## Computed formation energy and band gap across crystals of space group Pm that contain tellurium

Calculations with PBEsol in GPAW provided the formation energy and band gap of 15 crystals of space group Pm that contain tellurium, which are summarized in the table below. The mean atomic mass requires no calculation of the crystal. It is obtained from the formula alone.

| crystal | mean atomic mass (u) | formation energy (eV/atom) | band gap (eV) |
|---|---|---|---|
| Mg7CdTe2Se2S4 | 51.50 | -1.1029 | 1.56 |
| Mg7ZnCd2Te10 | 86.82 | -0.6808 | 1.49 |
| Mg5Zn3Cd2Te10 | 90.92 | -0.5891 | 1.30 |
| Mg3Zn3TeSe3S2 | 58.14 | -0.9088 | 1.11 |
| MgZn7Cd2Te10 | 99.14 | -0.4218 | 0.96 |
| Zn2BeHgTe4 | 106.35 | -0.2898 | 0.87 |
| Cd6Te3Se2S | 103.94 | -0.4674 | 0.37 |
| Fe2TeS3 | 55.91 | -0.5106 | 0.24 |
| Ga2Tl2Te2SeS | 114.30 | -0.4297 | 0.23 |
| Ge3SnTe4 | 105.88 | -0.1346 | 0.21 |
| ZnHg3Te2Se2 | 135.04 | -0.2432 | 0.00 |
| SnPbTeSe | 133.12 | -0.3835 | 0.00 |
| ZnGeTe3 | 104.16 | -0.0562 | 0.00 |
| CuSbTe2O8 | 47.37 | -0.8077 | 0.00 |
| ScRh6Te2C2 | 85.60 | -0.1402 | 0.00 |

The band gap and the formation energy tend to move in opposite directions: a larger band gap usually comes with a lower formation energy. An exception is found in Zn2BeHgTe4 and CuSbTe2O8. The band gap is 0.87 eV for Zn2BeHgTe4 and 0.00 eV for CuSbTe2O8, so Zn2BeHgTe4 has the larger band gap, while its formation energy, -0.2898 eV/atom, is higher than that of CuSbTe2O8, -0.8077 eV/atom. If the table is split into the 5 crystals that contain magnesium and the remainder, the mean band gap is 1.28 eV in the first group and 0.19 eV in the second.